Calculated values of density of states near the Fermi level, work function, mean nearest-neighbour distance and surface energy are reported here for 7 films with (110) faces. They were obtained with CP2K at the LDA level.

```
crystal       crystal structure    film  DOS within 0.2 eV of the Fermi level (states/eV per atom)  work function (eV)  mean nearest-neighbour distance (Å)  surface energy (J/m²)
MgNi(110)             CsCl type   6.4 Å                                                        0.5               4.173                               2.5082                   1.49
Ti2AlMo(110)            Heusler   8.9 Å                                                        1.0               4.683                               2.6181                   2.41
LaC2(110)                I4/mmm  14.0 Å                                                        0.3               2.777                               1.7255                   0.77
ZnCo2Ge(110)            Heusler   8.0 Å                                                        0.8               5.053                               2.3823                   1.73
Si2Sn(110)             I4_1/amd   3.5 Å                                                        0.5               4.579                               2.3965                   1.05
TiN(110)              rock salt   7.5 Å                                                        0.5               3.351                               1.9955                   3.37
Mo(110)                     bcc   8.9 Å                                                        0.9               5.190                               2.6263                   3.42
```

Ti2AlMo(110) shows the highest density of states near the Fermi level of all entries, 1.0 states/eV per atom. At the other end of the range lies LaC2(110), with 0.3 states/eV per atom. There is a broad tendency for the work function to increase with the density of states near the Fermi level: entries with a higher density of states near the Fermi level mostly show a larger work function. A comparison of Ti2AlMo(110) and ZnCo2Ge(110) runs against this tendency. Ti2AlMo(110) has the higher density of states near the Fermi level of the two (1.0 states/eV per atom against 0.8 states/eV per atom), while its work function (4.683 eV) is smaller than that of ZnCo2Ge(110) (5.053 eV).